Each of the 10 crystals of space group Pm in the table was calculated with MACE-MPA-0 in MACE, and the rows give the resulting volume per atom and formation energy. The calculations describe each crystal as given, but they do not tell whether all of them can be made. Some of them exist only on paper.

| crystal | volume per atom (Å³) | formation energy (eV/atom) |
|---|---|---|
| ZrPt3Si2Ge2 | 17.084 | -0.53 |
| AlIn3As4 | 27.997 | -0.30 |
| Cu5Au3Sn8 | 21.066 | -0.09 |
| CsRbP2H4O8 | 14.825 | -2.01 |
| Zr3HfSe8 | 23.963 | -1.26 |
| Mg4Te2SeS | 29.714 | -1.08 |
| FeCo2Ni5 | 11.073 | -0.01 |
| AlGa3As2P2 | 22.293 | -0.43 |
| Zr2HfMoC2N2 | 12.334 | -0.72 |
| CoPdSiGe | 13.966 | -0.38 |

Between the formation energy and the volume per atom, no consistent trend can be seen here. In the formation energy column, the top value is found for FeCo2Ni5 and the bottom value for CsRbP2H4O8, -0.01 eV/atom and -2.01 eV/atom respectively.